**Calculated defect formation energy and maximum shift of a host atom for point defects in crystals that contain germanium**

The values of defect formation energy and maximum shift of a host atom shown here for 12 point defects in crystals that contain germanium come from MACE-MPA-0+D3(BJ) calculations carried out in MACE.

| crystal | crystal structure | defect | defect formation energy (eV) | max. shift of a host atom (Å) |
|---|---|---|---|---|
| SiGeO4 | Cmmm | Ge-on-Si antisite, cell of 24 atoms | 3.1 | 0.09 |
| Si2GeN4 | Cc | Ge-on-Si antisite (site 2 of 2), cell of 28 atoms | 2.4 | 0.10 |
| Fe4Si3Ge | R3 | Fe-on-Si antisite, cell of 32 atoms | 1.9 | 0.10 |
| Ge3Sn3N8 | R-3m | Ge-on-Sn antisite, cell of 28 atoms | -0.3 | 0.10 |
| Mg2SiGeO6 | R3 | Mg-on-Ge antisite, cell of 40 atoms | 1.5 | 0.12 |
| GeS | – | Ge vacancy, sheet, cell of 31 atoms | 0.8 | 0.15 |
| Si3GeO8 | Immm | Si vacancy (site 1 of 2), cell of 47 atoms | 14.1 | 0.19 |
| HfGeO4 | Cmmm | H interstitial, cell of 25 atoms | -0.4 | 0.29 |
| Si3Ge3N8 | R3 | N interstitial, cell of 29 atoms | 3.1 | 0.95 |
| Ge3N4 | I-43d | Ge interstitial, cell of 29 atoms | 7.4 | 1.19 |
| HfGeTe4 | Cmc2_1 | Te vacancy (site 2 of 4), cell of 35 atoms | 0.9 | 1.49 |
| Ge2SnO6 | C2 | Ge interstitial, cell of 37 atoms | 1.2 | 1.58 |

The Si vacancy in Si3GeO8 has the highest defect formation energy in the table, at 14.1 eV, while the H interstitial in HfGeO4 has the lowest defect formation energy, at -0.4 eV. Set against each other, the defect formation energy and the maximum shift of a host atom of these crystals show no clear connection. For the defect energies, the defects are neutral and the pure elements serve as the source and sink of atoms.